Using PET-MAD-S 1.6 as implemented in UPET, we obtain the mean nearest-neighbour distance and density of 12 crystals of space group I4/mmm that contain nitrogen, shown in the table. We take the mean atomic mass from the formula, so it does not depend on the calculations.

| crystal | mean nearest-neighbour distance (Å) | mean atomic mass (u) | density (g/cm³) |
|---|---|---|---|
| ZrHf3N4 | 2.26 | 85 | 12.1 |
| Hf3CN2 | 2.26 | 96 | 13.3 |
| Nb4SiCN2 | 2.24 | 55 | 7.3 |
| Zr2TaN3 | 2.23 | 68 | 9.6 |
| Hf4RuN5 | 2.19 | 89 | 12.9 |
| Sc3GaN4 | 2.19 | 33 | 5.0 |
| TiNb4N5 | 2.15 | 49 | 7.7 |
| ZrTi3N4 | 2.15 | 36 | 5.9 |
| Ti2MoCN2 | 2.12 | 39 | 6.5 |
| Ti2MoN3 | 2.11 | 39 | 6.7 |
| Ti2NbN3 | 2.11 | 38 | 6.4 |
| Al2GaN3 | 2.02 | 28 | 5.3 |

The mean nearest-neighbour distance mostly increases along with the mean atomic mass: a higher mean atomic mass usually comes with a larger mean nearest-neighbour distance. Ti2MoCN2 departs from this trend: its mean atomic mass is higher than that of Sc3GaN4 (39 u against 33 u), yet its mean nearest-neighbour distance is smaller (2.12 Å against 2.19 Å). Another exception involves Hf4RuN5 and Nb4SiCN2. The mean atomic mass of Hf4RuN5 is higher, at 89 u compared with 55 u, but its mean nearest-neighbour distance of 2.19 Å is smaller than the 2.24 Å of Nb4SiCN2.